# Crystals of space group P3m1: band gaps

The table holds calculated band gaps. It covers 7 crystals of space group P3m1. The method is PBEsol0, and the program is VASP. The input structures had been relaxed with LDA. The column of mean atomic mass comes from the chemical formula alone.

| crystal | mean atomic mass (u) | band gap (eV) |
|---|---|---|
| Cd2TeSe | 108 | 1.7 |
| Zn5CdTe6 | 100 | 2.6 |
| Zn5CdSe6 | 76 | 2.8 |
| ScAl2InN4 | 34 | 3.5 |
| Zn5CdS6 | 53 | 3.6 |
| ScAl2BN4 | 21 | 3.9 |
| ScAl2GaN4 | 28 | 4.8 |

- The band gap ranges from 1.7 eV for Cd2TeSe to 4.8 eV for ScAl2GaN4.
- Where the mean atomic mass is higher, the band gap is usually smaller.
- Zn5CdS6 and ScAl2InN4 are one exception to this. The mean atomic mass of Zn5CdS6 is higher (53 u against 34 u). Its band gap is larger (3.6 eV against 3.5 eV).